Calculated minimum optical phonon frequency and shear modulus of crystals of space group R-3m

These are my PET-OMat-S+D3(BJ) results from UPET for 16 crystals of space group R-3m, listing the minimum optical phonon frequency and shear modulus of each.

```
crystal       min. optical phonon at Γ (cm⁻¹)  shear modulus (GPa)
Y2Sc3N5                                101.12                  139
Bi2S3                                   41.62                   19
SrMgSe2                                118.91                   31
Sb2Se3                                  54.91                   20
BaTa2Nb2O11                            -48.60                   37
As2Te2Se                                53.41                   24
SiGe5N8                                150.43                  186
PbBi6Se10                               14.62                   20
Si3Ge3N8                               222.65                  208
MgGa2Se4                                30.07                   12
Sb2Te3                                  49.89                   15
Sc2Se3                                  66.23                   24
Sc4C3                                  111.68                   39
Sb4Te5Se                                22.39                   19
MnBi2Te2Se2                             31.84                   18
Cs4MnAs2Cl12                            36.46                   10
```

I get the highest minimum optical phonon frequency for Si3Ge3N8, 222.65 cm⁻¹, and the lowest minimum optical phonon frequency for BaTa2Nb2O11, -48.60 cm⁻¹. Crystals with a higher shear modulus mostly have a higher minimum optical phonon frequency as well, though not in every case. I'd point to BaTa2Nb2O11 and Sb2Te3 as one exception. The shear modulus is 37 GPa for BaTa2Nb2O11 and 15 GPa for Sb2Te3, while the minimum optical phonon frequency is -48.60 cm⁻¹ for BaTa2Nb2O11 and 49.89 cm⁻¹ for Sb2Te3, so the minimum optical phonon frequency of BaTa2Nb2O11 is lower despite its higher shear modulus. Averaged over the 3 crystals that contain nitrogen, the minimum optical phonon frequency is 158.07 cm⁻¹. For the rest it is 44.88 cm⁻¹. A negative frequency in this table stands for an imaginary one. Where I see one, I read it as a sign that the structure is not stable as it is.